# Volume per atom and density of crystals that contain oxygen

For 9 crystals that contain oxygen we calculated the volume per atom and density with WC in SIESTA 5.4.2, and the results are gathered in the table below. Note on the columns: the mean atomic mass follows from the formula alone and does not depend on the calculations.

| crystal | structure | volume per atom (Å³) | density (g/cm³) | mean atomic mass (u) |
|---|---|---|---|---|
| Ti2GeSnO8 | Cmm2 | 10.76 | 5.338 | 34.59 |
| NbVO4 | Cmmm | 10.82 | 5.314 | 34.64 |
| Sr2TiSnO6 | P4/mmm | 12.78 | 5.691 | 43.78 |
| TiWO5 | Pmm2 | 13.11 | 5.642 | 44.53 |
| GaAgO2 | R-3m | 12.14 | 7.168 | 52.40 |
| SrBiSbO6 | P312 | 15.57 | 6.095 | 57.15 |
| La5AlO9 | R3 | 15.60 | 6.143 | 57.70 |
| ScBiO3 | R3c | 13.54 | 7.403 | 60.39 |
| InAgO2 | R-3m | 14.92 | 7.087 | 63.67 |

La5AlO9 shows the largest volume per atom in this set, 15.60 Å³, and Ti2GeSnO8 the smallest, 10.76 Å³. On the whole, the volume per atom follows the mean atomic mass: where the mean atomic mass is higher, the volume per atom tends to be larger too. One exception to this is ScBiO3, which has a higher mean atomic mass than SrBiSbO6 (60.39 u against 57.15 u), yet its volume per atom of 13.54 Å³ is smaller than the 15.57 Å³ of SrBiSbO6.